## Computed band gaps for crystals of four elements

In a series of GPAW calculations with GLLB-SC, the band gaps were determined for 16 crystals of four elements, and the table summarizes the outcome. The geometries entering the calculations had been obtained earlier by relaxation with PBE. No calculation was needed for the mean atomic mass, which is obtained directly from the chemical formula.

| crystal | band gap (eV) | mean atomic mass (u) |
|---|---|---|
| ScAlSi2O7 (C2) | 8.151 | 21.83 |
| BaHfO2F2 (R3m) | 7.659 | 64.30 |
| Ba3SrI4O2 (Cm) | 6.055 | 103.92 |
| NaScHf2O6 (I-42m) | 6.015 | 52.09 |
| Sr2MgWO6 (I4/m) | 5.078 | 47.94 |
| Ba2ZrTiO6 (Pmm2) | 4.546 | 50.97 |
| Sc2Al3BN6 (P3m1) | 4.326 | 22.14 |
| ZrHfPb2O6 (Pmm2) | 4.310 | 78.01 |
| K2TaNbO6 (Fm-3m) | 3.897 | 44.80 |
| Mg14SiGeN12 (I222) | 3.426 | 21.75 |
| Ca4AsPI2 (C2/m) | 3.159 | 65.00 |
| SrAgSeF (P4/nmm) | 2.373 | 73.36 |
| ScAlIn2N4 (P2/m) | 1.895 | 44.70 |
| Cs2CdSnI6 (P4/m) | 1.153 | 125.83 |
| AlIn3As2P2 (Pmm2) | 1.044 | 72.90 |
| AlGaIn6N8 (Pm) | 0.634 | 56.11 |

No evident connection between the mean atomic mass and the band gap can be read from the table. The band gap of ScAlSi2O7, 8.151 eV, is the largest in the set, whereas that of AlGaIn6N8, 0.634 eV, is the smallest.